Table of density and volume per atom, calculated with PBE in VASP, covering 10 crystals that contain bismuth. The column of mean atomic mass was worked out from the formulae, not calculated.

| crystal | structure | mean atomic mass (u) | density (g/cm³) | volume per atom (Å³) |
|---|---|---|---|---|
| BiTe3 | ReO3 type | 148 | 4.45 | 55.22 |
| Li2Bi | CdI2 type | 74 | 4.95 | 24.91 |
| Bi2P5 | Fd-3m | 82 | 5.60 | 24.27 |
| Li2Bi | cubic Laves | 74 | 5.70 | 21.63 |
| Bi6Te8Se | Cm | 157 | 7.23 | 36.06 |
| Bi2F3 | R-3c | 95 | 7.92 | 19.92 |
| Ta2Bi2O | P6/mmm | 159 | 8.62 | 30.67 |
| NaHf3NbBi3 | P6mm | 160 | 9.07 | 29.25 |
| Bi2O | I4/mmm | 145 | 9.60 | 25.01 |
| PtBi3 | Cu3Au type | 206 | 12.86 | 26.54 |

The largest volume per atom in the table is that of BiTe3 (55.22 Å³), the smallest that of Bi2F3 (19.92 Å³). Where the volume per atom is larger, the mean atomic mass tends to be higher as well. BiTe3 goes against this: its volume per atom is larger than that of PtBi3 (55.22 Å³ against 26.54 Å³), yet its mean atomic mass of 148 u is lower than the 206 u of PtBi3. Li2Bi (CdI2 type) and Bi2O have nearly the same volume per atom (24.91 Å³ and 25.01 Å³) but clearly different mean atomic masses (74 u and 145 u).